The table brings together 7 crystals that contain oxygen and their net spin moment per atom, effective hole mass and effective electron mass, every figure the result of a calculation with PBEsol, run in VASP.

\begin{tabular}{lrrr}
\hline
crystal & net moment per atom (μB) & hole mass (mₑ) & electron mass (mₑ) \\
\hline
GdGa3O6 (Cm) & 0.700 & 1.47 & 0.3 \\
ZnCr2O4 (I4\_1/amd) & 0.000 & 2.33 & 0.9 \\
SrMnTeO6 (P312) & 0.333 & 3.54 & 0.9 \\
CaMgCr4O8 (F-43m) & 0.857 & 3.85 & 1.0 \\
Mg2TaMoO6 (R3) & 0.300 & 1.53 & 1.4 \\
Sr3Mn2O8 (R-3m) & 0.308 & 2.07 & 1.6 \\
MnSO4 (Cmcm) & 0.833 & 1.23 & 1.7 \\
\hline
\end{tabular}

The net spin moment per atom spans the range from 0.000 μB for ZnCr2O4 to 0.857 μB for CaMgCr4O8. In this table, the effective electron mass does not rise or fall in any consistent way with the net spin moment per atom.